# Effective electron mass and band gap of crystals of three elements

For 6 crystals of three elements we compute the effective electron mass and band gap with r2SCAN, using GPAW 26.7.0, and collect the results in the table below. The mean atomic mass does not come from the calculations. It follows directly from the formula.

```
crystal   structure  mean atomic mass (u)  electron mass (mₑ)  band gap (eV)
MgZn3Se4      P-4m2                 67.04                 0.1          2.166
Zn5Se2S3         Cm                 58.10                 0.2          2.260
SiGeO4           Cc                 27.45                 0.5          5.402
MgInBr3        Pnma                 75.77                 0.5          2.258
ScInO3     P6_3/mmc                 41.55                 0.3          2.982
TiSn3O8        P3m1                 44.33                 0.5          3.151
```

For the band gap, SiGeO4 marks the upper end of the table at 5.402 eV, and MgZn3Se4 marks the lower end at 2.166 eV. The table shows a general tendency for the band gap to drop as the mean atomic mass grows. One exception concerns MgInBr3 and MgZn3Se4: MgInBr3 has the higher mean atomic mass, 75.77 u compared with 67.04 u, but its band gap, 2.258 eV, is larger than the 2.166 eV of MgZn3Se4.